# Crystals of three elements compared by formation energies

Calculations with PBE in VASP provided the formation energies of 15 crystals of three elements, which are summarized in the table below. Unlike the other columns, the mean atomic mass is taken from the formula and not from the calculations.

```
crystal     structure  formation energy (eV/atom)  mean atomic mass (u)
HfTaSi           Pnma                       −0.69                129.17
In4Sb3P          Amm2                       −0.11                106.94
Nd5In11Ni6       Cmmm                       −0.42                106.20
HfMoGe2          Immm                       −0.17                104.92
Zr4Co2B         Fd-3m                       −0.25                 70.51
Ge4TeS3         Pm-3m                       −0.08                 64.29
LuMnSi3      P6_3/mmc                       −0.44                 62.83
ZrMo3N4          Cmmm                       −0.50                 54.39
Zr6Al16Co7      Fm-3m                       −0.58                 47.99
Ti3WSi8          Amm2                       −0.40                 46.01
La2Al16Co9       Immm                       −0.49                 45.92
WSiO5              Pm                       −2.17                 41.70
YMnO3        P6_3/mmc                       −2.68                 38.37
NaCuF2         P4/mmm                       −1.74                 31.13
MgSiO3            R32                       −2.62                 20.08
```

- At the upper end of the formation energy column stands Ge4TeS3 with −0.08 eV/atom. At the lower end stands YMnO3 with −2.68 eV/atom.
- There is a general tendency for the mean atomic mass to be higher in crystals whose formation energy is higher.
- Against this trend, Ti3WSi8 has a higher formation energy than HfTaSi (−0.40 eV/atom versus −0.69 eV/atom), and still the mean atomic mass of Ti3WSi8 is lower: 46.01 u against 129.17 u.
- If the table is split into the 3 crystals that contain oxygen and the remainder, the mean formation energy is −2.49 eV/atom in the first group and −0.49 eV/atom in the second.